Calculations with WC in SIESTA supplied the maximum atomic spin moment and gap between filled and empty levels of the 6 point defects in crystals that contain selenium shown in the table. The calculations start from structures that had already been relaxed with r2SCAN.

| crystal | crystal structure | defect | max. spin moment of an atom (μB) | gap between filled and empty levels (eV) |
|---|---|---|---|---|
| Al4CdP4Se | R3m | Al vacancy (site 4 of 4), cell of 39 atoms | 0.25 | 0.0 |
| Zn4Hg2TeSe5 | P3m1 | 16.7% Tl | 0.19 | 0.0 |
| WTeSe | – | In-doped, sheet, cell of 36 atoms | 0.16 | 0.0 |
| MgSe | wurtzite | Sb-doped, cell of 48 atoms | 0.56 | 0.3 |
| MnSe2O6 | P2_1/c | 25% Sb | 2.59 | 0.5 |
| MnCdSe2 | Cm | Mn-on-Cd antisite, cell of 32 atoms | 4.59 | 0.9 |

Where the maximum atomic spin moment is larger, the gap between filled and empty levels is usually larger too.